We calculate density and mean nearest-neighbour distance for 13 crystals that contain tungsten with r2SCAN, running the unnamed code, and list the results below. Unlike the other columns, the mean atomic mass is read off the formula rather than computed.

| crystal | structure | density (g/cm³) | mean nearest-neighbour distance (Å) | mean atomic mass (u) |
|---|---|---|---|---|
| Ta2W | CdI2 type | 17.5 | 2.79 | 182 |
| HfW3O8 | P2/m | 10.3 | 1.98 | 72 |
| NbWMo2 | Cmm2 | 12.0 | 2.72 | 117 |
| WMoC | P2_12_12 | 13.0 | 2.10 | 97 |
| Ni3PtW | Cm | 14.9 | 2.53 | 111 |
| ZrW2N3 | I4/mmm | 12.9 | 2.14 | 83 |
| AgW3 | P2/m | 17.0 | 2.68 | 165 |
| TiWO4 | Cm | 6.6 | 1.89 | 49 |
| WC | wurtzite | 13.0 | 1.97 | 98 |
| TiAlW | P-6m2 | 9.1 | 2.63 | 86 |
| HfW2N3 | I4/mmm | 15.0 | 2.12 | 98 |
| WSiC | I4mm | 9.8 | 2.15 | 75 |
| TaW6 | C2/m | 18.9 | 2.74 | 183 |

The mean nearest-neighbour distance is largest for Ta2W (2.79 Å) and smallest for TiWO4 (1.89 Å). We see a general tendency for a larger mean nearest-neighbour distance to go with a higher mean atomic mass. Compare WSiC with WC: the mean nearest-neighbour distance of WSiC is larger (2.15 Å against 1.97 Å), and still its mean atomic mass is lower, at 75 u against 98 u.